**Numerical results for point defects in crystals that contain indium: maximum shift of a host atom, defect formation energy and outward shift of the neighbours**

The following table holds the maximum shift of a host atom, defect formation energy and outward shift of the neighbours of 8 point defects in crystals that contain indium. The values come from calculations in Quantum ESPRESSO with PBE.

```
crystal    crystal structure                                               defect  max. shift of a host atom (Å)  defect formation energy (eV)  mean outward shift of neighbours (Å)
AlIn2P3                 P3m1  P vacancy (next to 3 Al and 1 In), cell of 23 atoms                            0.7                         3.367                                -0.088
Al2GaInO6              P-3m1  O vacancy (next to 1 Al and 3 Ga), cell of 29 atoms                            0.6                         5.081                                -0.014
InAlN2                  P3m1  N vacancy (next to 1 Al and 3 In), cell of 35 atoms                            0.2                         1.655                                -0.060
AlIn3N4                  R3m    Al-on-In antisite (site 3 of 3), cell of 32 atoms                            0.2                        -2.715                                -0.197
AlIn3O6                   R3                  In-on-Al antisite, cell of 40 atoms                            0.2                         3.847                                 0.172
AlIn3P4                 Pmm2                         Al vacancy, cell of 31 atoms                            0.1                         4.885                                -0.036
AlIn5P6                P-4m2           In vacancy (site 3 of 3), cell of 23 atoms                            0.1                         4.203                                -0.108
In4As3P                P-43m                  As-on-In antisite, cell of 32 atoms                            0.0                         1.543                                -0.027
```

In this set, the defect formation energy does not follow the maximum shift of a host atom in any clear way. Of all entries, the P vacancy in AlIn2P3 has the largest maximum shift of a host atom (0.7 Å) and the As-on-In antisite in In4As3P the smallest maximum shift of a host atom (0.0 Å).

The defects are neutral, and their energies are for atoms exchanged with the pure elements.